Listed below are the maximum shift of a host atom, outward shift of the neighbours and maximum gap near the Fermi level of 13 point defects in crystals that contain indium. All values were calculated at the r2SCAN level, with VASP 6.6.1 used throughout.

<table>
<tr><th>crystal</th><th>crystal structure</th><th>defect</th><th>max. shift of a host atom (Å)</th><th>mean outward shift of neighbours (Å)</th><th>max. gap near the Fermi level (eV)</th></tr>
<tr><td>MgAlInO4</td><td>Imma</td><td>Al-on-In antisite, cell of 28 atoms</td><td>0.203</td><td>-0.2</td><td>3.543</td></tr>
<tr><td>GaInO3</td><td>R3c</td><td>Ga-on-In antisite, cell of 40 atoms</td><td>0.163</td><td>-0.1</td><td>2.349</td></tr>
<tr><td>KInS2</td><td>R-3m</td><td>In-on-K antisite, cell of 28 atoms</td><td>0.032</td><td>0.0</td><td>1.875</td></tr>
<tr><td>InAlN2</td><td>P3m1</td><td>Al-on-In antisite, cell of 36 atoms</td><td>0.230</td><td>-0.2</td><td>1.562</td></tr>
<tr><td>Ga5InN6</td><td>P3m1</td><td>Ga vacancy (site 2 of 5), cell of 35 atoms</td><td>0.326</td><td>0.3</td><td>1.476</td></tr>
<tr><td>Al2GaInN4</td><td>I-4</td><td>Ga vacancy, cell of 39 atoms</td><td>0.275</td><td>0.3</td><td>1.288</td></tr>
<tr><td>Al2InSb3</td><td>Cm</td><td>Al-on-In antisite (site 2 of 2), cell of 24 atoms</td><td>0.124</td><td>-0.1</td><td>1.248</td></tr>
<tr><td>Sc3GaIn4N8</td><td>P3m1</td><td>N vacancy (site 7 of 8), cell of 47 atoms</td><td>0.194</td><td>0.1</td><td>0.776</td></tr>
<tr><td>GaInP2</td><td>R3m</td><td>Ga vacancy, cell of 27 atoms</td><td>2.249</td><td>-0.7</td><td>0.655</td></tr>
<tr><td>In2AsP</td><td>R3m</td><td>As-on-P antisite, cell of 28 atoms</td><td>0.062</td><td>0.1</td><td>0.466</td></tr>
<tr><td>AlGaInSb3</td><td>Cm</td><td>Ga-on-In antisite (site 1 of 2), cell of 24 atoms</td><td>0.133</td><td>-0.1</td><td>0.456</td></tr>
<tr><td>ScInN2</td><td>R-3m</td><td>N vacancy (next to 6 In), cell of 31 atoms</td><td>0.017</td><td>0.0</td><td>0.420</td></tr>
<tr><td>In2SbAs</td><td>P-4m2</td><td>Sb vacancy, cell of 31 atoms</td><td>0.675</td><td>-0.5</td><td>0.269</td></tr>
</table>

The largest maximum gap near the Fermi level in the table is found for the Al-on-In antisite in MgAlInO4 (3.543 eV), and the smallest for the Sb vacancy in In2SbAs (0.269 eV). No clear relation between the maximum gap near the Fermi level and the outward shift of the neighbours is apparent in this table.